Computed band gaps for crystals of space group P3m1

The following table gives calculated values of band gaps for 8 crystals of space group P3m1. The calculations were carried out in VASP at the G0W0@PBEsol level. The structures used here were not relaxed in the present calculations but had previously been relaxed with PBE. The mean atomic mass is included for comparison. It follows from the formula and is not an outcome of the calculations.

| crystal | mean atomic mass (u) | band gap (eV) |
|---|---|---|
| ScBN2 | 21 | 3.40 |
| ScAlN2 | 25 | 4.11 |
| Ga2InB3N6 | 31 | 1.40 |
| ScGaN2 | 36 | 2.91 |
| ScInN2 | 47 | 2.00 |
| CsLiSO | 47 | 2.44 |
| GaAlAs2 | 62 | 1.26 |
| ScCuTe2 | 91 | 0.94 |

At the upper end of the band gap values stands ScAlN2 with 4.11 eV, and at the lower end stands ScCuTe2 with 0.94 eV. A general tendency emerges from the data, in that a smaller band gap is usually found in crystals with a higher mean atomic mass.

An exception to the trend appears when CsLiSO is compared with Ga2InB3N6. The mean atomic mass of CsLiSO, 47 u, is higher than that of Ga2InB3N6, 31 u, and still its band gap is larger, 2.44 eV against 1.40 eV. When one element is exchanged for the next one down its group, as in ScBN2 3.40 eV, ScAlN2 4.11 eV, ScGaN2 2.91 eV, ScInN2 2.00 eV, the band gap neither rises nor falls consistently. Splitting the table into the 5 crystals that contain nitrogen and the rest, we obtain mean band gap values of 2.76 eV and 1.55 eV, respectively.